The table lists surface energy, density of states near the Fermi level and work function for 15 films that contain aluminium, calculated with PBEsol in SIESTA.

```
crystal            crystal structure    film  surface energy (J/m²)  DOS within 0.2 eV of the Fermi level (states/eV per atom)  work function (eV)
Al5Cu4Ag(010)                     Cm   6.1 Å                    1.5                                                       0.30                 4.5
ZnAl2Ga2Pt(010)                  R3m   4.2 Å                    1.2                                                       0.41                 4.2
Al3NiPtRh(100)                  Amm2   6.3 Å                    1.7                                                       0.42                 4.8
Li4AlCu2Ag(11-20)               R-3m   6.4 Å                    1.0                                                       0.42                 3.3
Al2Pt(110)              antifluorite   8.3 Å                    1.6                                                       0.43                 4.3
Al2In(10-10)               CdI2 type  13.3 Å                    0.5                                                       0.43                 3.8
Al5Cu3Ru2(100)                  C2/m  12.1 Å                    2.5                                                       0.44                 4.4
ZnAl4Pd(11-20)                  R-3m   6.2 Å                    1.4                                                       0.45                 4.3
V2AlC(11-20)                P6_3/mmc   4.3 Å                    3.2                                                       0.50                 4.0
Al2RuN3(010)                    Pmmn   8.3 Å                    1.6                                                       0.52                 3.9
AlNi(110)                  CsCl type   6.1 Å                    2.0                                                       0.52                 4.7
Al5Co(001)                      P2/m  13.0 Å                    1.2                                                       0.54                 4.0
Al3Cu(111)                Cu3Au type   4.5 Å                    1.1                                                       0.67                 4.1
Al2CoCu(100)                  Pmn2_1   6.2 Å                    1.8                                                       0.69                 4.6
Al2CoAg(110)                    P4mm   4.5 Å                    1.4                                                       0.80                 4.4
```

No clear link between the density of states near the Fermi level and the surface energy appears here. Averaged over the 3 crystals that contain cobalt, the density of states near the Fermi level is 0.68 states/eV per atom. For the rest it is 0.46 states/eV per atom.